# Computed density of states near the Fermi level, mean nearest-neighbour distance and work function for films that contain niobium

We calculated the density of states near the Fermi level, mean nearest-neighbour distance and work function of 14 films that contain niobium with PBEsol in the unnamed code and list the results below.

| crystal | crystal structure | film | DOS within 0.2 eV of the Fermi level (states/eV per atom) | mean nearest-neighbour distance (Å) | work function (eV) |
|---|---|---|---|---|---|
| Hf2Ti2NbN5(010) | Imm2 | 6.6 Å | 0.4 | 2.110 | 2.646 |
| HfTi2NbN4(010) | C2/m | 7.6 Å | 0.6 | 2.041 | 3.300 |
| Ta6Nb4C5(11-20) | – | 8 Å, Nb at the surface | 0.8 | 2.101 | 3.701 |
| Nb8Ru(101) | I4/mmm | 6.1 Å | 1.2 | 2.606 | 3.725 |
| Ta5Nb3Pd(100) | – | 10 Å, Nb at the surface | 1.1 | 2.709 | 3.769 |
| Ta3Nb2C5(110) | – | 8 Å, Nb at the surface | 0.5 | 2.139 | 3.855 |
| TiNbC2(110) | P4/mmm | 8.8 Å | 0.2 | 2.117 | 3.918 |
| HfTa2NbC4(010) | C2/m | 6.3 Å | 0.4 | 2.118 | 4.073 |
| Nb4As3P(010) | Cm | 6.8 Å | 0.5 | 2.531 | 4.097 |
| NbW8(100) | I4/mmm | 19.0 Å | 0.6 | 2.684 | 4.426 |
| Nb3W3Se2O10(100) | – | 10 Å, Se at the surface | 0.5 | 2.052 | 4.535 |
| TaNbRu2(110) | P4/mmm | 8.6 Å | 0.9 | 2.626 | 4.742 |
| Ta2NbW5(100) | I4/mmm | 6.8 Å | 0.9 | 2.713 | 4.825 |
| TaNb2WO8(010) | Cmm2 | 7.0 Å | 0.5 | 1.933 | 4.931 |

Ranked by work function, the crystals show no orderly sequence in mean nearest-neighbour distance. The smallest work function, 2.646 eV, belongs to Hf2Ti2NbN5(010), and the largest, 4.931 eV, to TaNb2WO8(010).